### Table of work function and mean nearest-neighbour distance for films that contain germanium

Below are the work function and mean nearest-neighbour distance of 8 films that contain germanium. They were calculated, not measured. The method was PBEsol, and the program was the unnamed code.

| crystal | crystal structure | film | work function (eV) | mean nearest-neighbour distance (Å) |
|---|---|---|---|---|
| Ge3Sn3F2(10-10) | – | 11 Å, H-capped, F at the surface | 6.7 | 2.20 |
| Hf5Ge3Sn2Te5(100) | – | 10 Å, Sn at the surface | 4.3 | 2.84 |
| BaMgCdGe2(100) | – | 9 Å, Cd at the surface | 3.4 | 2.80 |
| V2Ru3Ge2(11-20) | R3m | 8.3 Å | 4.6 | 2.44 |
| TiSiGe(100) | C2/c | 6.4 Å | 4.3 | 2.55 |
| Pt2SiGe(001) | – | 11 Å, Si at the surface | 4.7 | 2.41 |
| LiFe6Ge4(0001) | R-3m | 12.7 Å | 4.9 | 2.43 |
| Ti4PdSi2Ge(010) | – | 7 Å, Pd at the surface | 4.1 | 2.53 |

The mean nearest-neighbour distance and the work function tend to move in opposite directions. This holds for most entries. An exception appears with Hf5Ge3Sn2Te5(100) and Ti4PdSi2Ge(010). With 2.84 Å, Hf5Ge3Sn2Te5(100) has the larger mean nearest-neighbour distance, while Ti4PdSi2Ge(010) has 2.53 Å. The work function of Hf5Ge3Sn2Te5(100), 4.3 eV, is larger than the 4.1 eV of Ti4PdSi2Ge(010). The largest work function in the table belongs to Ge3Sn3F2(10-10), with 6.7 eV. The smallest belongs to BaMgCdGe2(100), with 3.4 eV.